For 6 crystals of two elements I give here the maximum atomic spin moments. The values come from my own calculations with LDA, run in Elk. Before these calculations I relaxed the crystal structures with a different method, PBE. The column of mean atomic mass needs no calculation, since the formula fixes it.

```
crystal	mean atomic mass (u)	max. spin moment of an atom (μB)
Mn3Al (Fm-3m)	48	0.62
AlFe3 (Fm-3m)	49	2.38
TiCo (CsCl type)	53	0.52
Co2Rh (CdI2 type)	74	0.00
AgRh (P4/mmm)	105	0.32
FePt3 (Cu3Au type)	160	3.17
```

In this table the maximum atomic spin moment and the mean atomic mass show no clear relation. The largest maximum atomic spin moment in the table belongs to FePt3 (3.17 μB), the smallest to Co2Rh (0.00 μB).